# Poisson's ratio, transverse speed of sound and maximum zone-centre phonon frequency without LO shift for a set of crystals of space group Amm2: calculated values

For 7 crystals of space group Amm2, the Poisson's ratio, transverse speed of sound and maximum zone-centre phonon frequency without LO shift were calculated with PET-OMAD-S using UPET. The results are collected in the following table. The mean atomic mass listed in the table is not a result of the calculations but follows directly from the chemical formula.

| crystal | Poisson's ratio | transverse speed of sound (km/s) | mean atomic mass (u) | max. phonon at Γ, no LO shift (cm⁻¹) |
|---|---|---|---|---|
| ZrWSi2Ge2 | 0.25 | 3.318 | 79.4 | 315.1 |
| LaHfPt2 | 0.36 | 1.499 | 176.9 | 153.5 |
| Ca2GaSb | 0.26 | 2.355 | 67.9 | 189.4 |
| Zr2GaBi | 0.34 | 2.015 | 115.3 | 209.8 |
| TiNbCu4 | 0.38 | 2.221 | 65.8 | 260.9 |
| Ti2Pd3WGe3 | 0.34 | 2.468 | 90.7 | 275.4 |
| In7Au4Sb | 0.42 | 1.089 | 142.8 | 147.0 |

Crystals with a higher transverse speed of sound tend to have a higher maximum zone-centre phonon frequency without LO shift as well, although the relation is not strict. Not every pair follows the trend, however. Ca2GaSb has a higher transverse speed of sound than Zr2GaBi, with 2.355 km/s compared with 2.015 km/s, but its maximum zone-centre phonon frequency without LO shift of 189.4 cm⁻¹ is lower than the 209.8 cm⁻¹ of Zr2GaBi. No crystal in the table exceeds the maximum zone-centre phonon frequency without LO shift of ZrWSi2Ge2, which is 315.1 cm⁻¹, and none falls below that of In7Au4Sb, which is 147.0 cm⁻¹.